Minimum direct gap, mean nearest-neighbour distance and effective electron mass of crystals of space group P3m1

Calculated minimum direct gap, mean nearest-neighbour distance and effective electron mass of 11 crystals of space group P3m1. Method PBE+D3, program CP2K 2026.2.

| crystal | minimum direct gap (eV) | mean nearest-neighbour distance (Å) | electron mass (mₑ) |
|---|---|---|---|
| Zn5HgS6 | 0.929 | 2.347 | 0.15 |
| Zn3HgTe4 | 0.460 | 2.681 | 0.05 |
| AlIn2AsP2 | 0.485 | 2.488 | 0.06 |
| Ag2PbAsI | 0.659 | 2.764 | 0.13 |
| B3SbAsP | 1.470 | 2.042 | 0.32 |
| Ga3AsP2 | 0.962 | 2.388 | 0.07 |
| Zn2CdSe3 | 0.735 | 2.486 | 0.08 |
| Sn4SeS7 | 1.238 | 2.623 | 0.39 |
| AlGaBP3 | 1.038 | 2.174 | 0.43 |
| Zn2CdTe3 | 0.788 | 2.681 | 0.07 |
| AlGa2P3 | 1.822 | 2.371 | 0.40 |

The largest mean nearest-neighbour distance belongs to Ag2PbAsI at 2.764 Å, the smallest mean nearest-neighbour distance to B3SbAsP at 2.042 Å. Mostly, a crystal with a larger minimum direct gap has a smaller mean nearest-neighbour distance.

For Sn4SeS7 the minimum direct gap is larger than for Zn5HgS6 (1.238 eV, 0.929 eV), but the mean nearest-neighbour distance is larger (2.623 Å, 2.347 Å). The tendency also fails for Zn2CdTe3 and AlIn2AsP2: with a larger minimum direct gap than AlIn2AsP2 (0.788 eV against 0.485 eV), Zn2CdTe3 still has a larger mean nearest-neighbour distance (2.681 Å against 2.488 Å).